Crystals that contain carbon: density and formation energy

The table below gives the density and formation energy of 14 crystals that contain carbon, calculated with PBEsol in VASP. The mean atomic mass is not a calculated result but follows from the formula.

| crystal | mean atomic mass (u) | density (g/cm³) | formation energy (eV/atom) |
|---|---|---|---|
| ScAlCO (P6_3mc) | 25.0 | 3.60 | -1.7825 |
| Hf6Al2CN (C2/m) | 115.1 | 11.49 | -0.8496 |
| TiTa4NbC6 (P3m1) | 78.1 | 11.99 | -0.7206 |
| Ta3NbC2 (C2/m) | 110.0 | 13.35 | -0.6327 |
| Ti2Al2CN (Imm2) | 29.3 | 3.99 | -0.5938 |
| Ta2VC3 (C2/m) | 74.8 | 12.05 | -0.5895 |
| TiAlWC (P6_3mc) | 67.7 | 8.54 | -0.5166 |
| LiCS2 (P2_1/c) | 20.8 | 2.05 | -0.3034 |
| Mn4BC (P4/mcc) | 40.4 | 8.00 | -0.2276 |
| Al2TeC (R3m) | 48.4 | 4.23 | 0.0689 |
| Si7Ge3C4 (Imm2) | 33.0 | 3.90 | 0.2004 |
| Si4Ge3C (Cm) | 42.8 | 3.95 | 0.2343 |
| Si5SnC2 (P-42m) | 35.4 | 3.77 | 0.3565 |
| Si11C (C222) | 26.7 | 3.16 | 0.4011 |

On the whole, a higher mean atomic mass goes with a higher density. The tendency does not hold for Hf6Al2CN and Ta2VC3. Here the crystal with the higher mean atomic mass, Hf6Al2CN (115.1 u against 74.8 u), has the lower density (11.49 g/cm³ against 12.05 g/cm³). The lower density of Hf6Al2CN compared with Ta2VC3, despite its heavier atoms, comes from its larger volume per atom, 16.6 Å³ as opposed to 10.3 Å³. Density is mean atomic mass over volume per atom. Of the crystals listed, Ta3NbC2 has the highest density (13.35 g/cm³) and LiCS2 the lowest density (2.05 g/cm³). Averaged over the 3 crystals that contain tantalum, the density is 12.46 g/cm³. For the others the mean is 5.15 g/cm³.